### Calculated substitution energy and distance to the site's neighbours of point defects in crystals that contain magnesium

The table below lists the substitution energy and distance to the site's neighbours of 11 point defects in crystals that contain magnesium, all of which were calculated with r2SCAN in VASP.

| crystal | crystal structure | defect | substitution energy (eV) | mean distance to neighbours (Å) |
|---|---|---|---|---|
| MgCdTe2 | P3m1 | As-doped, cell of 36 atoms | 1.822 | 2.6060 |
| MgCu4Sn | F-43m | In-doped, cell of 24 atoms | 0.854 | 2.9662 |
| LaMg2 | cubic Laves | Cd-doped, cell of 24 atoms | -0.522 | 3.0703 |
| Mg2Zn2Se3S | P3m1 | P-doped, cell of 32 atoms | 3.391 | 2.4540 |
| Mg2Pt | I4/mcm | Tl-doped, cell of 24 atoms | 0.977 | 2.8651 |
| MgNi2Sb | Heusler | Ge-doped, cell of 32 atoms | -0.124 | 2.5112 |
| MgO | rock salt | Zn-doped, cell of 32 atoms | 2.945 | 2.1270 |
| MgCuSn | half-Heusler | Al-doped, cell of 24 atoms | 0.328 | 2.5876 |
| MgSiAs2 | I-42d | P-doped, cell of 32 atoms | -0.169 | 2.4154 |
| MgHgSe2 | P6_3mc | Sb-doped, cell of 32 atoms | 2.934 | 2.7456 |
| Li2Mg2BiAs | P-4m2 | In-doped, cell of 24 atoms | 1.549 | 3.1088 |

Knowing the substitution energy of a crystal in this table tells us little about its distance to the site's neighbours. The distance to the site's neighbours of Zn-doped MgO and of Sb-doped MgHgSe2 differs clearly (2.1270 Å and 2.7456 Å) even though their substitution energy is nearly identical (2.945 eV and 2.934 eV). All defects considered here are neutral, with energies given for atoms exchanged with the pure elements.